# Minimum direct gap, mean nearest-neighbour distance, electron affinity and ionisation energy across sheets that contain tungsten

For 9 sheets that contain tungsten, the minimum direct gap, mean nearest-neighbour distance, electron affinity and ionisation energy were calculated with optB88-vdW, using CP2K 2026.2. The results are collected in the table that follows.

```
crystal                    form  minimum direct gap (eV)  mean nearest-neighbour distance (Å)  electron affinity (eV)  ionisation energy (eV)
WMoO4              single layer                     1.75                                 2.03                     5.8                   6.867
WMoBr4O4           single layer                     0.82                                 2.06                     6.2                   6.929
WMoS4              single layer                     1.71                                 2.42                     4.4                   6.087
WS2       turned 180°, S over S                     1.83                                 2.43                     4.1                   5.660
W2Se3S                 2 layers                     1.47                                 2.49                     3.8                   4.996
WMoSe4                 2 layers                     1.35                                 2.56                     4.0                   5.304
WSe2                   5 layers                     1.45                                 2.56                     4.0                   5.076
WTe2                   3 layers                     0.91                                 2.77                     3.8                   4.713
WMoTe4             single layer                     1.00                                 2.79                     3.9                   4.899
```

The highest ionisation energy in the table belongs to WMoBr4O4 (6.929 eV), the lowest to WTe2 (4.713 eV). There is a general tendency for the ionisation energy to be higher where the electron affinity is larger. The tendency does not hold everywhere. For WMoTe4, the electron affinity is 3.9 eV, above the 3.8 eV of W2Se3S, but the ionisation energy of WMoTe4, 4.899 eV, is lower than that of W2Se3S, 4.996 eV. The 5 crystals that contain molybdenum have a mean ionisation energy of 6.017 eV, the others one of 5.111 eV.